The table below lists the formation energy, lattice parameter a and band gap of 14 crystals with the wurtzite structure. I calculated all values with revTPSS in VASP 6.6.1.

```
crystal,formation energy (eV/atom),a (Å),band gap (eV)
AlN,-1.4465,3.117,4.11
MgSe,-1.3226,4.243,2.90
SiC,-0.3649,3.075,2.10
GaN,-0.4946,3.197,1.72
CdS,-0.5687,4.189,1.30
CdTe,-0.3583,4.633,0.94
CdSe,-0.5487,4.359,0.81
SnC,0.6807,3.575,0.74
InSb,-0.0273,4.619,0.00
PaN,-1.0871,3.575,0.00
InN,0.1139,3.572,0.00
CuSe,0.0194,3.719,0.00
GeSn,0.0312,4.329,0.00
NbN,-0.6071,3.172,0.00
```

If I sort the crystals by lattice parameter a, the band gaps show no clear pattern along the list. The lattice parameter a of AlN (3.117 Å) is close to that of SiC (3.075 Å). Their band gaps, however, differ clearly, at 4.11 eV and 2.10 eV.